# Calculated volume per atom, elastic constant C44 and maximum zone-centre phonon frequency without LO shift of crystals of space group Im-3m

A table of 13 crystals of space group Im-3m is given below, with the volume per atom, elastic constant C44 and maximum zone-centre phonon frequency without LO shift of each. These quantities were computed with PET-OMat-S, and UPET was used for the calculations.

```
crystal    volume per atom (Å³)  C44 (GPa)  max. phonon at Γ, no LO shift (cm⁻¹)
Mn3Fe5                   11.176     122.65                                316.39
Mn3Ni5                   11.830     119.76                                288.23
Fe4Co3Pd                 12.235     112.90                                295.41
Fe4Co3Pt                 12.301     117.11                                290.06
Al3Ni4Sn                 12.989      92.44                                307.04
Ga4NiIr3                 13.979      69.54                                227.03
Zr4Ni7Ge6                14.704      65.65                                260.65
Ti4Pd7Ge6                15.998      40.33                                238.88
Zr4Ir7Ge6                16.429      97.58                                256.90
Al7Pd3                   16.922      33.78                                352.35
Ta5W3                    17.350      44.86                                187.50
Ag4Pt                    22.888      46.25                                219.30
Pd3Sn7                   23.309       7.83                                170.90
```

The largest volume per atom in the table is found for Pd3Sn7 (23.309 Å³), and the smallest volume per atom for Mn3Fe5 (11.176 Å³). It can be seen that elastic constant C44 and volume per atom mostly run in opposite directions: the crystals with a higher elastic constant C44 usually have a smaller volume per atom. The trend does not hold everywhere. Compared with Ga4NiIr3, Zr4Ir7Ge6 has a higher elastic constant C44 (97.58 GPa against 69.54 GPa), but its volume per atom is larger (16.429 Å³ against 13.979 Å³). Another exception is seen when Ag4Pt is compared with Ti4Pd7Ge6. Although the elastic constant C44 of Ag4Pt is higher (46.25 GPa versus 40.33 GPa), the volume per atom of Ag4Pt is larger, with 22.888 Å³ against 15.998 Å³. The 3 crystals that contain iron have a mean volume per atom of 11.904 Å³. For the others, a mean of 16.640 Å³ is found.